For 6 crystals of space group P-1 that contain molybdenum, the table gives the mean nearest-neighbour distance and lattice parameter b as calculated with PBEsol in the unnamed code. Unlike the other columns, the mean atomic mass is taken from the formula.

```
crystal,mean nearest-neighbour distance (Å),b (Å),mean atomic mass (u)
TaW12Mo,2.724,5.238,177.36
Cr2WMoSi8,2.519,6.257,50.71
TiVMo2O8,1.951,5.499,34.89
LiGaMo2O8,1.802,7.156,33.05
TiTa8NbMo2,2.751,5.382,148.36
TiV2MoO8,1.935,5.435,31.14
```

In most cases, a crystal with a larger mean nearest-neighbour distance has a smaller lattice parameter b. Cr2WMoSi8 goes against this: its mean nearest-neighbour distance is larger than that of TiV2MoO8 (2.519 Å against 1.935 Å), yet its lattice parameter b is larger (6.257 Å against 5.435 Å). LiGaMo2O8 tops the table in lattice parameter b with 7.156 Å, while TaW12Mo is at the bottom with 5.238 Å.